Calculations with HSE06 in VASP give the band gaps of the 14 crystals of four elements listed below. Before these calculations, all structures were relaxed with a different method, PBEsol. No calculation enters the mean atomic mass, which is fixed by the formula of each crystal.

```
crystal,structure,band gap (eV),mean atomic mass (u)
NbPb2SbTe6,P-3m1,0.000,139.5
Mg2ZnHgTe4,Cm,1.752,103.1
Cd4TeSeS2,Pmm2,1.428,90.0
Mg2Cd4Se3S3,P3m1,2.195,69.3
TiSnPb2O6,Imm2,4.157,67.7
AlInBAs3,Imm2,0.949,62.9
Na3SbAs2Br2,Fmm2,0.000,62.5
K4NiPdAs4,C2/m,1.454,62.1
Sr2HfNbO6,P2_1/c,0.000,54.3
AlGaIn2O4,P-3m1,0.000,48.8
LaLuV2O8,I-4m2,4.441,45.3
LuYSc2O6,R3,6.254,45.0
Ti4NbCrN6,P-3m1,0.000,35.0
Na3LiV4O12,C2,4.699,23.6
```

No clear connection between the band gap and the mean atomic mass appears among these crystals.